**Formation energy and mean nearest-neighbour distance of crystals that contain selenium**

For 11 crystals that contain selenium, we worked out the formation energy and mean nearest-neighbour distance. The method was PET-OMAD-S, and the program was UPET. The table shows the values. The mean atomic mass follows from the formula alone. It is not a result of the calculations.

| crystal | structure | mean atomic mass (u) | formation energy (eV/atom) | mean nearest-neighbour distance (Å) |
|---|---|---|---|---|
| Pt3TeSe3S2 | R3 | 112.7 | -0.388 | 2.47 |
| Pb5Te4Se | I4/mmm | 162.5 | -0.393 | 3.15 |
| ZnSe | rock salt | 72.2 | -0.416 | 2.64 |
| CdSnPbSe3 | I4mm | 112.5 | -0.466 | 2.81 |
| Cd5TeSe4 | Imm2 | 100.6 | -0.521 | 2.65 |
| AlInHgSe4 | I-4 | 94.0 | -0.551 | 2.47 |
| ZnCd3SeS3 | R3m | 72.2 | -0.646 | 2.42 |
| LiNbSe3 | R-3c | 67.4 | -0.697 | 2.52 |
| NaInSe2 | I4/mcm | 73.9 | -0.773 | 2.78 |
| K8TeSe3 | Pm-3m | 56.4 | -1.062 | 3.33 |
| Mg6Cd2SeS7 | Cm | 42.1 | -1.198 | 2.46 |

The mean atomic mass and the formation energy tend to rise together. A crystal with a higher mean atomic mass usually has a higher formation energy too. The trend does not hold for AlInHgSe4 and ZnSe. AlInHgSe4 has a mean atomic mass of 94.0 u and ZnSe one of 72.2 u. Still, the formation energy of AlInHgSe4 is lower: -0.551 eV/atom against -0.416 eV/atom. Of all the crystals, Pt3TeSe3S2 has the highest formation energy (-0.388 eV/atom). Mg6Cd2SeS7 has the lowest formation energy (-1.198 eV/atom).